**Calculated density of states near the Fermi level and Fermi velocity of crystals of two elements**

We calculate the density of states near the Fermi level and Fermi velocity of 19 crystals of two elements with SCAN, using GPAW, and collect the results in the table below. We take the structures from an earlier relaxation with PBE. Unlike the other values, the mean atomic mass follows directly from the formula.

| crystal | DOS within 0.2 eV of the Fermi level (states/eV per atom) | mean Fermi velocity (×10⁵ m/s) | mean atomic mass (u) |
|---|---|---|---|
| HfGe (P-3m1) | 0.570 | 4.525 | 125.6 |
| TiCu (R-3m) | 1.197 | 3.404 | 55.7 |
| YTe (WC type) | 1.298 | 2.820 | 108.3 |
| FeGe (P6_3/mmc) | 0.796 | 3.776 | 64.2 |
| YGe (Cmcm) | 0.473 | 4.871 | 80.8 |
| LaHg (CsCl type) | 1.197 | 3.455 | 169.8 |
| FePd (P4/mmm) | 0.603 | 5.401 | 81.1 |
| FeGe (NiAs type) | 0.335 | 4.453 | 64.2 |
| NiGe (NiAs type) | 0.471 | 7.064 | 65.7 |
| ScS (rock salt) | 0.520 | 7.446 | 38.5 |
| ScSe (rock salt) | 0.610 | 6.594 | 62.0 |
| ScSb (rock salt) | 0.150 | 6.747 | 83.4 |
| Si3C (P3m1) | 0.185 | 5.070 | 24.1 |
| Ta2Mo (Fmmm) | 0.879 | 5.691 | 152.6 |
| PdSi (P4/nmm) | 0.235 | 7.423 | 67.3 |
| TiAl (P4/mmm) | 0.755 | 4.196 | 37.4 |
| NbC (zinc blende) | 0.419 | 6.076 | 52.5 |
| Ti3Sn (Cu3Au type) | 1.202 | 1.939 | 65.6 |
| TiMo (Cmmm) | 1.147 | 4.493 | 71.9 |

At the top of the range for density of states near the Fermi level stands YTe with 1.298 states/eV per atom. At the bottom stands ScSb with 0.150 states/eV per atom. The table shows a tendency for density of states near the Fermi level to fall where Fermi velocity rises.

Compare ScSe with FeGe (NiAs type): ScSe has the higher Fermi velocity, 6.594 ×10⁵ m/s against 4.453 ×10⁵ m/s, while its density of states near the Fermi level of 0.610 states/eV per atom is higher than the 0.335 states/eV per atom of FeGe (NiAs type). ScS and Si3C likewise go against it. With 7.446 ×10⁵ m/s, ScS has a higher Fermi velocity than Si3C with 5.070 ×10⁵ m/s, yet the density of states near the Fermi level of ScS (0.520 states/eV per atom) is higher than that of Si3C (0.185 states/eV per atom). Compare HfGe and TiMo: almost equal in Fermi velocity (4.525 ×10⁵ m/s, 4.493 ×10⁵ m/s), they part clearly in density of states near the Fermi level (0.570 states/eV per atom, 1.147 states/eV per atom). On average, the density of states near the Fermi level comes to 1.075 states/eV per atom for the 4 crystals that contain titanium and to 0.583 states/eV per atom for the rest.